Transverse speed of sound, basal-plane thermal expansion coefficient at 300 K and band gap of crystals that contain arsenic

For 6 crystals that contain arsenic, transverse speed of sound, basal-plane thermal expansion coefficient at 300 K and band gap were calculated with PBEsol using VASP and are tabulated below.

```
crystal            transverse speed of sound (km/s)  basal-plane thermal expansion coefficient at 300 K (×10⁻⁶/K)  band gap (eV)
BaLiAs (P6_3/mmc)                               2.5                                                          19.6            0.8
Ga4SbAs3 (P3m1)                                 2.6                                                           6.0            0.0
Ga4AsP3 (R3m)                                   3.4                                                           5.5            1.2
Al3As2P (P3m1)                                  3.6                                                           3.3            1.3
Y2AsPO8 (I-4m2)                                 3.6                                                           3.8            4.2
AlB2As3 (I-4m2)                                 4.0                                                           4.1            0.5
```

The highest transverse speed of sound belongs to AlB2As3, at 4.0 km/s. The lowest transverse speed of sound belongs to BaLiAs, at 2.5 km/s. Where the transverse speed of sound is higher, the basal-plane thermal expansion coefficient at 300 K is mostly smaller. Compared with Al3As2P, AlB2As3 has the higher transverse speed of sound (4.0 km/s against 3.6 km/s), yet its basal-plane thermal expansion coefficient at 300 K of 4.1 ×10⁻⁶/K is larger than the 3.3 ×10⁻⁶/K of Al3As2P. For the 3 crystals that contain phosphorus, the transverse speed of sound averages 3.5 km/s. The remaining crystals average 3.0 km/s. The band gaps here, from PBEsol, are likely smaller than measured values.